**Crystals with the half-Heusler structure: maximum atomic spin moment and Fermi velocity**

This table covers 7 crystals with the half-Heusler structure. Their maximum atomic spin moment and Fermi velocity were calculated with revPBE using FLEUR. Structural relaxation preceded these calculations and was done with PBEsol. The mean atomic mass is not a calculated result. It follows from the chemical formula.

| crystal | max. spin moment of an atom (μB) | mean atomic mass (u) | mean Fermi velocity (×10⁵ m/s) |
|---|---|---|---|
| VNiSi | 0.74 | 45.9 | 1.4 |
| MnCoS | 3.23 | 48.6 | 2.4 |
| NiMoSi | 0.86 | 60.9 | 2.1 |
| CoMoSi | 0.33 | 61.0 | 1.9 |
| MnCoSe | 3.29 | 64.3 | 2.9 |
| MnCoTe | 3.34 | 80.5 | 4.8 |
| TiPtSi | 0.08 | 90.3 | 1.8 |

The maximum atomic spin moment ranges from 0.08 μB for TiPtSi to 3.34 μB for MnCoTe. The Fermi velocity and the maximum atomic spin moment mostly rise together in this table. Compared with VNiSi, CoMoSi has a higher Fermi velocity, 1.9 ×10⁵ m/s against 1.4 ×10⁵ m/s. Even so, its maximum atomic spin moment of 0.33 μB is smaller than that of VNiSi, 0.74 μB. Among the 4 crystals that contain silicon, the maximum atomic spin moment averages 0.50 μB. The remaining crystals average 3.29 μB.